Below are 6 films with (001) faces with their surface energy, ionisation energy, mean nearest-neighbour distance and minimum direct gap. All values were calculated with PBE using VASP.

```
crystal      crystal structure    film  surface energy (J/m²)  ionisation energy (eV)  mean nearest-neighbour distance (Å)  minimum direct gap (eV)
TlCl(001)            rock salt  16.3 Å                   0.07                   5.476                                3.142                     2.71
CsCl(001)            rock salt  14.2 Å                   0.09                   5.762                                3.495                     4.62
ScInO3(001)               C2/m  13.3 Å                   0.71                   6.381                                2.100                     2.62
HfO2(001)                 Pnma  13.0 Å                   0.88                   7.692                                2.070                     3.80
LuN(001)             rock salt  11.9 Å                   1.15                   3.324                                2.311                     0.25
SnO2(001)                 Pa-3  10.3 Å                   1.38                   7.345                                2.059                     0.54
```

Of all the entries, SnO2(001) has the highest surface energy, at 1.38 J/m². The lowest surface energy, 0.07 J/m², is found for TlCl(001). The mean nearest-neighbour distance and the surface energy broadly run in opposite directions: crystals with a larger mean nearest-neighbour distance generally have a lower surface energy.

Compare CsCl(001) with TlCl(001): the mean nearest-neighbour distance is 3.495 Å against 3.142 Å, so larger for CsCl(001), while the surface energy of CsCl(001) is higher, 0.09 J/m² against 0.07 J/m². The 3 crystals that contain oxygen have a mean surface energy of 0.99 J/m², against 0.44 J/m² for the others.